Log entry: densities of states near the Fermi level of crystals that contain lead

I calculated the densities of states near the Fermi level of 15 crystals that contain lead with r2SCAN in the unnamed code, and the table below lists the results. All geometries come from an earlier relaxation with PBEsol. Unlike the other columns, the mean atomic mass is not computed but read off the formula.

```json
[
  {"crystal": "MgAu2Sn2Pb (R3m)", "mean atomic mass (u)": 144, "DOS within 0.2 eV of the Fermi level (states/eV per atom)": 0.40},
  {"crystal": "FePb (P2_13)", "mean atomic mass (u)": 132, "DOS within 0.2 eV of the Fermi level (states/eV per atom)": 0.64},
  {"crystal": "AgPbAs (P4_2/mmc)", "mean atomic mass (u)": 130, "DOS within 0.2 eV of the Fermi level (states/eV per atom)": 0.23},
  {"crystal": "SiGe3SnPb2C (Amm2)", "mean atomic mass (u)": 99, "DOS within 0.2 eV of the Fermi level (states/eV per atom)": 0.11},
  {"crystal": "HgPbF3 (R3c)", "mean atomic mass (u)": 93, "DOS within 0.2 eV of the Fermi level (states/eV per atom)": 0.54},
  {"crystal": "CuHgPb2O4 (P4/mmm)", "mean atomic mass (u)": 93, "DOS within 0.2 eV of the Fermi level (states/eV per atom)": 0.10},
  {"crystal": "CoHgPb2O4 (P4/mmm)", "mean atomic mass (u)": 92, "DOS within 0.2 eV of the Fermi level (states/eV per atom)": 0.43},
  {"crystal": "SnPbSeO2 (I4mm)", "mean atomic mass (u)": 87, "DOS within 0.2 eV of the Fermi level (states/eV per atom)": 0.37},
  {"crystal": "TiPbTeO2 (I4mm)", "mean atomic mass (u)": 83, "DOS within 0.2 eV of the Fermi level (states/eV per atom)": 0.26},
  {"crystal": "CdCoPb2O4 (P4/mmm)", "mean atomic mass (u)": 81, "DOS within 0.2 eV of the Fermi level (states/eV per atom)": 0.54},
  {"crystal": "Si2Ge3Pb (Imm2)", "mean atomic mass (u)": 80, "DOS within 0.2 eV of the Fermi level (states/eV per atom)": 0.04},
  {"crystal": "SnPbSO2 (I4mm)", "mean atomic mass (u)": 78, "DOS within 0.2 eV of the Fermi level (states/eV per atom)": 0.30},
  {"crystal": "Ti4HgPbC2 (P-6m2)", "mean atomic mass (u)": 78, "DOS within 0.2 eV of the Fermi level (states/eV per atom)": 0.35},
  {"crystal": "RuPbO3 (cubic perovskite)", "mean atomic mass (u)": 71, "DOS within 0.2 eV of the Fermi level (states/eV per atom)": 0.28},
  {"crystal": "MgCoPb2O4 (P4/mmm)", "mean atomic mass (u)": 70, "DOS within 0.2 eV of the Fermi level (states/eV per atom)": 0.27}
]
```

In these crystals the mean atomic mass and the density of states near the Fermi level look unrelated. Similar mean atomic mass, different density of states near the Fermi level: FePb has 132 u and 0.64 states/eV per atom, AgPbAs has 130 u and 0.23 states/eV per atom. The density of states near the Fermi level runs from 0.04 states/eV per atom for Si2Ge3Pb up to 0.64 states/eV per atom for FePb. A caveat: calculations of this kind don't show which of these crystals can be made, and a few exist only in theory.